# Table of band gap and ionisation energy, films with (11-20) faces that contain selenium

Below, 12 films with (11-20) faces that contain selenium with their band gap and ionisation energy, each value calculated at the PBEsol level in GPAW. Before these calculations, all crystal structures were relaxed with r2SCAN.

| crystal | crystal structure | film | band gap (eV) | ionisation energy (eV) |
|---|---|---|---|---|
| ZnHgTeSe(11-20) | P3m1 | 10.8 Å | 0.84 | 5.32 |
| NaInSe2(11-20) | R-3m | 6.0 Å | 0.85 | 4.67 |
| GeSnSeS(11-20) | R3m | 6.0 Å | 0.91 | 4.92 |
| GeSnTeSe(11-20) | R3m | 4.2 Å | 0.92 | 4.67 |
| Hg2SeS(11-20) | P3m1 | 4.2 Å | 1.48 | 5.40 |
| Cd2TeSe(11-20) | P3m1 | 6.7 Å | 1.73 | 5.64 |
| Ca3SeS2(11-20) | P-6m2 | 6.0 Å | 1.78 | 4.36 |
| ZnBeCdSe3(11-20) | P3m1 | 5.9 Å | 2.06 | 5.82 |
| Mg4Se3S(11-20) | P-6m2 | 8.9 Å | 2.28 | 5.68 |
| Zn2BeSe2S(11-20) | P3m1 | 9.5 Å | 2.36 | 5.78 |
| Mg2TeSe(11-20) | – | 8 Å, Te at the surface | 2.66 | 6.07 |
| MgSe(11-20) | – | 8 Å, Se at the surface | 2.84 | 6.29 |

In most cases, the crystal with the larger band gap also has the higher ionisation energy. Compare Ca3SeS2(11-20) with ZnHgTeSe(11-20): band gap 1.78 eV against 0.84 eV, so Ca3SeS2(11-20) has the larger band gap. Its ionisation energy, 4.36 eV, is still lower than the 5.32 eV of ZnHgTeSe(11-20). 3 of the crystals contain magnesium. Their mean band gap is 2.59 eV, compared with 1.44 eV for the rest.